# Computed density of states near the Fermi level, mean nearest-neighbour distance, Fermi velocity and density across crystals of space group P4/mmm

Calculations with VASP 6.6.1 at the PBE level have now been completed for 11 crystals of space group P4/mmm, and the table gives their density of states near the Fermi level, mean nearest-neighbour distance, Fermi velocity and density.

```json
[
  {"crystal": "Zn2CuAg", "DOS within 0.2 eV of the Fermi level (states/eV per atom)": 0.255, "mean nearest-neighbour distance (Å)": 2.621, "mean Fermi velocity (×10⁵ m/s)": 11.970, "density (g/cm³)": 8.6},
  {"crystal": "HfSiN2", "DOS within 0.2 eV of the Fermi level (states/eV per atom)": 0.399, "mean nearest-neighbour distance (Å)": 2.230, "mean Fermi velocity (×10⁵ m/s)": 7.315, "density (g/cm³)": 8.7},
  {"crystal": "HfGa2Ag", "DOS within 0.2 eV of the Fermi level (states/eV per atom)": 0.332, "mean nearest-neighbour distance (Å)": 2.892, "mean Fermi velocity (×10⁵ m/s)": 7.047, "density (g/cm³)": 10.0},
  {"crystal": "AgPt", "DOS within 0.2 eV of the Fermi level (states/eV per atom)": 0.642, "mean nearest-neighbour distance (Å)": 2.794, "mean Fermi velocity (×10⁵ m/s)": 5.551, "density (g/cm³)": 15.2},
  {"crystal": "PtW", "DOS within 0.2 eV of the Fermi level (states/eV per atom)": 0.794, "mean nearest-neighbour distance (Å)": 2.745, "mean Fermi velocity (×10⁵ m/s)": 4.406, "density (g/cm³)": 20.2},
  {"crystal": "TiMo", "DOS within 0.2 eV of the Fermi level (states/eV per atom)": 1.310, "mean nearest-neighbour distance (Å)": 2.651, "mean Fermi velocity (×10⁵ m/s)": 3.951, "density (g/cm³)": 7.3},
  {"crystal": "TiNbSi2", "DOS within 0.2 eV of the Fermi level (states/eV per atom)": 0.634, "mean nearest-neighbour distance (Å)": 2.558, "mean Fermi velocity (×10⁵ m/s)": 3.746, "density (g/cm³)": 4.9},
  {"crystal": "CaFeO2", "DOS within 0.2 eV of the Fermi level (states/eV per atom)": 0.458, "mean nearest-neighbour distance (Å)": 2.075, "mean Fermi velocity (×10⁵ m/s)": 3.546, "density (g/cm³)": 4.4},
  {"crystal": "Co2PdPt", "DOS within 0.2 eV of the Fermi level (states/eV per atom)": 1.198, "mean nearest-neighbour distance (Å)": 2.659, "mean Fermi velocity (×10⁵ m/s)": 3.144, "density (g/cm³)": 13.0},
  {"crystal": "AlCoCu2", "DOS within 0.2 eV of the Fermi level (states/eV per atom)": 0.899, "mean nearest-neighbour distance (Å)": 2.513, "mean Fermi velocity (×10⁵ m/s)": 2.603, "density (g/cm³)": 7.2},
  {"crystal": "Fe2PtRu", "DOS within 0.2 eV of the Fermi level (states/eV per atom)": 1.630, "mean nearest-neighbour distance (Å)": 2.593, "mean Fermi velocity (×10⁵ m/s)": 2.081, "density (g/cm³)": 12.4}
]
```

At 20.2 g/cm³, the density of PtW is the highest in the set, while CaFeO2 comes lowest with 4.4 g/cm³. Looking across the table, density and mean nearest-neighbour distance tend to rise together, although the trend is not strict. For HfSiN2 and TiMo, things go the other way: HfSiN2 leads in density with 8.7 g/cm³ against 7.3 g/cm³, but its mean nearest-neighbour distance is smaller, at 2.230 Å compared with 2.651 Å. PtW and HfGa2Ag also go against the tendency. Although the density of PtW is higher (20.2 g/cm³ against 10.0 g/cm³), its mean nearest-neighbour distance of 2.745 Å is smaller than the 2.892 Å found for HfGa2Ag.